## Computed minimum direct gap and electron affinity for a set of films that contain oxygen

In this example, 13 films that contain oxygen are compared. Their minimum direct gap and electron affinity were calculated with PBE, using GPAW. The crystal structures used here had been relaxed beforehand with a different method, LDA.

| crystal | crystal structure | film | minimum direct gap (eV) | electron affinity (eV) |
|---|---|---|---|---|
| MgO(001) | – | 8 Å, O at the surface | 3.68 | 1.476 |
| Si2N2O(010) | Cmc2_1 | 11.0 Å | 3.34 | 3.029 |
| ZrHfO4(010) | Pc | 15.0 Å | 3.58 | 3.584 |
| ZrTiO4(100) | I-4m2 | 7.7 Å | 3.35 | 3.623 |
| SiO2(110) | rutile | 5.9 Å | 4.26 | 3.804 |
| Mg2ZnCdO4(11-20) | P3m1 | 6.6 Å | 1.81 | 3.876 |
| GaPO4(110) | C222_1 | 14.5 Å | 4.50 | 3.935 |
| Ga2O3(100) | C2/m | 11.8 Å | 2.47 | 4.474 |
| TiSnO4(100) | I-4m2 | 3.8 Å | 3.42 | 4.656 |
| AlGaO3(11-20) | R3c | 9.7 Å | 2.37 | 4.694 |
| CdO(110) | zinc blende | 7.1 Å | 0.60 | 5.061 |
| HfSiO4(010) | Cmmm | 12.9 Å | 1.69 | 5.490 |
| HfSnO4(100) | Cmmm | 13.4 Å | 1.63 | 5.978 |

In general, the minimum direct gap tends to be smaller where the electron affinity is larger. This is a tendency, not a strict rule. Not all crystals follow the trend, as GaPO4(110) and Si2N2O(010) show. The electron affinity is larger for GaPO4(110) (3.935 eV versus 3.029 eV), but the minimum direct gap of GaPO4(110), 4.50 eV, is larger than that of Si2N2O(010), 3.34 eV. For HfSnO4(100), the electron affinity is largest in the table, at 5.978 eV. For MgO(001), it is smallest, at 1.476 eV.